# Ionisation energy, surface energy, electron affinity and band gap of films with (100) faces

For 9 films with (100) faces, we calculated the ionisation energy, surface energy, electron affinity and band gap with r2SCAN, running the unnamed code. Here is what came out.

```json
[
  {"crystal": "GaAg2BS4(100)", "crystal structure": "I-4", "film": "11.0 Å", "ionisation energy (eV)": 5.889, "surface energy (J/m²)": 0.729, "electron affinity (eV)": 4.4, "band gap (eV)": 1.5},
  {"crystal": "Cd6TeS5(100)", "crystal structure": "C2", "film": "18.9 Å", "ionisation energy (eV)": 5.933, "surface energy (J/m²)": 0.449, "electron affinity (eV)": 4.4, "band gap (eV)": 1.6},
  {"crystal": "SiO2(100)", "crystal structure": "rutile", "film": "12.7 Å", "ionisation energy (eV)": 8.971, "surface energy (J/m²)": 1.335, "electron affinity (eV)": 3.4, "band gap (eV)": 5.6},
  {"crystal": "ZnAlNO(100)", "crystal structure": "Pca2_1", "film": "5.5 Å", "ionisation energy (eV)": 5.591, "surface energy (J/m²)": 1.478, "electron affinity (eV)": 3.1, "band gap (eV)": 2.5},
  {"crystal": "LaZnPO(100)", "crystal structure": "P4/nmm", "film": "6.0 Å", "ionisation energy (eV)": 3.859, "surface energy (J/m²)": 1.059, "electron affinity (eV)": 3.0, "band gap (eV)": 0.9},
  {"crystal": "CaLi2SiO4(100)", "crystal structure": "I-42m", "film": "12.6 Å", "ionisation energy (eV)": 7.134, "surface energy (J/m²)": 1.181, "electron affinity (eV)": 2.7, "band gap (eV)": 4.4},
  {"crystal": "YSc2InN4(100)", "crystal structure": "I-4m2", "film": "9.3 Å", "ionisation energy (eV)": 3.804, "surface energy (J/m²)": 1.075, "electron affinity (eV)": 2.5, "band gap (eV)": 1.3},
  {"crystal": "Li2ScInO4(100)", "crystal structure": "I-4m2", "film": "6.4 Å", "ionisation energy (eV)": 5.419, "surface energy (J/m²)": 0.964, "electron affinity (eV)": 2.3, "band gap (eV)": 3.1},
  {"crystal": "Sr5TeSe4(100)", "crystal structure": "I4/m", "film": "19.9 Å", "ionisation energy (eV)": 4.605, "surface energy (J/m²)": 0.549, "electron affinity (eV)": 2.2, "band gap (eV)": 2.4}
]
```

On the whole, the ionisation energy follows the band gap upward, although some crystals may not fit the trend. A case that breaks the pattern is Li2ScInO4(100) next to Cd6TeS5(100). Its band gap is larger, 3.1 eV compared with 1.6 eV, and still its ionisation energy is lower, 5.419 eV compared with 5.933 eV. GaAg2BS4(100) and Sr5TeSe4(100) break the tendency too, since Sr5TeSe4(100) reaches the larger band gap (2.4 eV against 1.5 eV) but ends up with the lower ionisation energy (4.605 eV against 5.889 eV).